We look at 11 crystals of three elements. The table gives their transverse speed of sound, elastic constant C11 and effective electron mass. The values were calculated in VASP with PBEsol.

```
crystal,structure,transverse speed of sound (km/s),C11 (GPa),electron mass (mₑ)
ScAlN2,R-3m,6.14,474.94,0.349
Si7PbC8,F-43m,5.75,344.73,0.521
ZrSi5N8,F-43m,5.55,388.72,0.503
BaNa2S2,P-3m1,2.61,64.36,0.288
In3BiO6,R3,2.57,248.47,0.780
ZrCdO3,R32,2.55,232.42,0.363
Al3GaSb4,I-42m,2.54,80.47,0.141
Al2TeS2,I4_1md,2.47,60.57,0.367
HfGeO4,F-43m,2.30,116.63,0.733
BaLiBi,P-6m2,1.82,62.06,0.066
Rb4SnS4,P-43m,1.56,31.06,0.418
```

The elastic constant C11 ranges from 31.06 GPa for Rb4SnS4 to 474.94 GPa for ScAlN2. Crystals with a higher transverse speed of sound mostly have a higher elastic constant C11 as well. The trend fails for BaNa2S2 and ZrCdO3. Their transverse speed of sound values are 2.61 km/s and 2.55 km/s. Their elastic constant C11 values are 64.36 GPa and 232.42 GPa. The elastic constant C11 of BaNa2S2 is lower, although its transverse speed of sound is higher. BaNa2S2 and In3BiO6 have nearly the same transverse speed of sound, 2.61 km/s and 2.57 km/s. Their elastic constant C11 differs clearly: 64.36 GPa against 248.47 GPa.